We calculated the maximum gap near the Fermi level and defect formation energy of 10 point defects in crystals that contain lead with PBEsol, using SIESTA 5.4.2. The results are collected in the table.

| crystal | crystal structure | defect | max. gap near the Fermi level (eV) | defect formation energy (eV) |
|---|---|---|---|---|
| BaTi2PbO6 | P4mm | Ti vacancy, cell of 29 atoms | 0.910 | 13.56 |
| SnPb4Te3S2 | R-3m | S-on-Te antisite (site 1 of 2), cell of 30 atoms | 0.340 | −0.51 |
| Pb2SeS | R-3m | Li interstitial, cell of 29 atoms | 0.253 | −0.11 |
| Pb5SeS4 | R-3m | S interstitial, cell of 31 atoms | 0.411 | 1.51 |
| Pb5Te2Se3 | R-3m | Cu interstitial, cell of 31 atoms | 0.464 | 1.48 |
| PbCl2 | fluorite | Cl vacancy, cell of 23 atoms | 2.881 | 3.58 |
| BaZr2PbO6 | Amm2 | Pb interstitial, cell of 31 atoms | 1.031 | 5.53 |
| CdPbSeS | R3m | O interstitial, cell of 29 atoms | 0.711 | −0.56 |
| PbS | rock salt | F interstitial, cell of 33 atoms | 0.328 | −1.95 |
| PbClF | Pmmn | Cl vacancy, −2% biaxial strain in the (100) plane, cell of 23 atoms | 3.050 | 4.08 |

No crystal in the table exceeds the maximum gap near the Fermi level of the Cl vacancy in PbClF, which is 3.050 eV, and none falls below that of the Li interstitial in Pb2SeS, which is 0.253 eV. If one sorts the crystals by maximum gap near the Fermi level, the defect formation energy mostly increases along with it: a larger maximum gap near the Fermi level tends to come with a higher defect formation energy. Compare the Cl vacancy in PbCl2 with the Ti vacancy in BaTi2PbO6. The maximum gap near the Fermi level of the Cl vacancy in PbCl2 is larger (2.881 eV against 0.910 eV), while its defect formation energy is lower (3.58 eV against 13.56 eV), contrary to the tendency. The mean maximum gap near the Fermi level is 0.409 eV for the 5 crystals that contain sulfur and 1.667 eV for all others. The defects are neutral, and their energies are for atoms exchanged with the pure elements.